Using LDA in SIESTA, we calculated the density and minimum direct gap of 9 crystals that contain mercury, and the results are collected in the table below. Mean atomic masses come straight from the formulae rather than from the calculations.

```
crystal              density (g/cm³)  mean atomic mass (u)  minimum direct gap (eV)
Zn5Hg3SeS7 (P3m1)                6.0                    77                      0.3
MgCdHgSe3 (P3m1)                 5.8                    96                      0.3
Cd6HgPbSe8 (Pm)                  6.2                   107                      0.9
GaInHgSe4 (Aem2)                 6.4                   100                      0.3
Cu2HgSiS4 (Pmn2_1)               5.5                    61                      0.9
Zn2Hg3Pb3Se8 (Cmm2)              6.9                   124                      0.8
Ga2HgSe4 (I-4)                   6.3                    94                      0.9
Cd4HgSe5 (Imm2)                  6.4                   105                      0.2
Cd4Hg2SeS5 (P3m1)                6.1                    91                      0.3
```

The density spans the range from 5.5 g/cm³ for Cu2HgSiS4 to 6.9 g/cm³ for Zn2Hg3Pb3Se8. The mean atomic mass and the density move together for most of these crystals, a higher mean atomic mass generally coming with a higher density. The trend is not without exceptions. The mean atomic mass of MgCdHgSe3 is higher than that of Cd4Hg2SeS5, 96 u compared with 91 u, but the density of MgCdHgSe3 is lower: 5.8 g/cm³ against 6.1 g/cm³. One might expect the crystal with heavier atoms to be denser, but MgCdHgSe3 is less dense than Cd4Hg2SeS5. Its atoms occupy 27.18 Å³ each, against 24.87 Å³, and since density is mass per volume, that difference decides the matter. The 3 crystals that contain sulfur have a mean density of 5.9 g/cm³, against 6.3 g/cm³ for the rest.

These results do not reveal whether each crystal can be produced in practice. A few of them exist only on paper.